The change in volume per atom, distance to the site's neighbours and maximum gap near the Fermi level of point defects in crystals that contain silicon

In this example, VASP and r2SCAN were used to calculate the change in volume per atom, distance to the site's neighbours and maximum gap near the Fermi level for 17 point defects in crystals that contain silicon, and the results are collected in the table below.

\begin{tabular}{lrrrrr}
\hline
crystal & crystal structure & defect & change in volume (\%) & mean distance to neighbours (Å) & max. gap near the Fermi level (eV) \\
\hline
SiO2 & P4\_2/mnm & N-doped, cell of 24 atoms & 0.91 & 1.8076 & 4.5 \\
Si3Bi2O9 & P6\_3/m & Sb-doped, cell of 28 atoms & -0.55 & 2.0146 & 4.3 \\
SiGeN2O & Cm & Al-doped, cell of 35 atoms & 1.90 & 1.8089 & 4.0 \\
Si5GeN8 & I-4 & 20\% Al & 3.09 & 1.8542 & 3.5 \\
SiGe3O8 & R-3 & Ga-doped, cell of 24 atoms & 1.13 & 1.9975 & 2.5 \\
SiGe5N8 & Pm & 12.5\% O & 3.31 & 1.8887 & 1.7 \\
SiGe2Sn3N8 & Pm & 6.25\% C & 0.95 & 1.9373 & 1.2 \\
TiSiC2 & P3m1 & Bi-doped, cell of 36 atoms & 2.24 & 2.2269 & 1.1 \\
SiC & wurtzite & Fe-doped, cell of 36 atoms & 0.88 & 1.9803 & 0.6 \\
SiGe & wurtzite & C-doped, cell of 48 atoms & -2.82 & 2.0077 & 0.6 \\
Si7Ge & Cm & 3.57\% Mg & 1.82 & 2.5617 & 0.6 \\
Si3Ge5 & P3m1 & Al-doped, cell of 32 atoms & 0.34 & 2.4297 & 0.5 \\
Si2Sn & I-4m2 & Bi-doped, cell of 30 atoms & 0.74 & 2.6856 & 0.4 \\
Si4Sn & C2/m & Bi-doped, cell of 30 atoms & 0.47 & 2.6923 & 0.4 \\
SiSn & Imm2 & Mg-doped, cell of 30 atoms & 1.58 & 2.7215 & 0.4 \\
FeSi & P2\_13 & Ge-doped, cell of 32 atoms & 0.84 & 2.5637 & 0.3 \\
Si3Ge4Sn & Cm & Bi-doped, cell of 32 atoms & 2.50 & 2.7128 & 0.3 \\
\hline
\end{tabular}

One trend stands out: when the maximum gap near the Fermi level is larger, the distance to the site's neighbours is in most cases smaller. Exceptions do occur, such as Sb-doped Si3Bi2O9 compared with SiGe5N8 with 12.5% O. With 4.3 eV against 1.7 eV, Sb-doped Si3Bi2O9 has the larger maximum gap near the Fermi level, but its distance to the site's neighbours (2.0146 Å) is larger than that of SiGe5N8 with 12.5% O (1.8887 Å).